## Computed volume per atom, formation energy and density of selected crystals of space group P1

The following volume per atom, formation energy and density of 7 crystals of space group P1 come from calculations I ran in Quantum ESPRESSO with LDA.

| crystal | volume per atom (Å³) | formation energy (eV/atom) | density (g/cm³) |
|---|---|---|---|
| Sc2Al6Ga3InP12 | 21.1 | -0.529 | 3.1 |
| ScAl6Ga3In2P12 | 21.0 | -0.483 | 3.3 |
| Si5C7 | 9.0 | 0.684 | 3.5 |
| K2Li8TaNbO10 | 10.3 | -2.568 | 4.2 |
| Zn4AsPH2O10 | 10.7 | -1.796 | 4.6 |
| Y2AlGa2InN6 | 13.2 | -1.185 | 5.7 |
| Te5Se | 29.6 | -0.001 | 6.7 |

I see no clear relation between density and formation energy in this table. I find a mean density of 3.7 g/cm³ for the 3 crystals that contain phosphorus and of 5.0 g/cm³ for the remainder.